**Table of crystals that contain zinc with elastic constant C33, Poisson's ratio, c-axis lattice thermal conductivity at 300 K and mean nearest-neighbour distance**

For 11 crystals that contain zinc I ran PBEsol calculations in VASP. The table gives the resulting elastic constant C33, Poisson's ratio, c-axis lattice thermal conductivity at 300 K and mean nearest-neighbour distance.

| crystal | structure | C33 (GPa) | Poisson's ratio | c-axis lattice thermal conductivity at 300 K (W/(m K)) | mean nearest-neighbour distance (Å) |
|---|---|---|---|---|---|
| ZnBeS2 | P6_3mc | 188.1 | 0.28 | 20.75 | 2.1568 |
| MgZnS2 | P-4m2 | 90.5 | 0.34 | 14.20 | 2.3614 |
| Zn2TeS | P-4m2 | 82.8 | 0.30 | 10.71 | 2.4283 |
| ZnCdSeS | R3m | 116.0 | 0.34 | 9.79 | 2.4409 |
| MgZnSe2 | P-4m2 | 73.7 | 0.34 | 11.07 | 2.4832 |
| ZnCd2Se3 | I-4m2 | 72.8 | 0.35 | 4.55 | 2.5468 |
| NaZnP | P4/nmm | 80.2 | 0.25 | 2.18 | 2.6368 |
| ZnCdTe2 | P-4m2 | 61.9 | 0.33 | 6.20 | 2.6846 |
| ZnCd2Te3 | I-4m2 | 58.6 | 0.33 | 3.93 | 2.7274 |
| CsZnAs | P-6m2 | 52.0 | 0.23 | 1.58 | 2.8876 |
| CsZnSb | P-6m2 | 39.1 | 0.23 | 1.16 | 3.0636 |

Where the elastic constant C33 is higher, the mean nearest-neighbour distance is mostly smaller. Compare ZnCdSeS and MgZnS2. The elastic constant C33 of ZnCdSeS is higher (116.0 GPa against 90.5 GPa), but its mean nearest-neighbour distance, 2.4409 Å, is larger than that of MgZnS2, 2.3614 Å.

The elastic constant C33 is highest for ZnBeS2, with 188.1 GPa, and lowest for CsZnSb, with 39.1 GPa. The 4 crystals that contain sulfur have a mean elastic constant C33 of 119.3 GPa. The others average 62.6 GPa.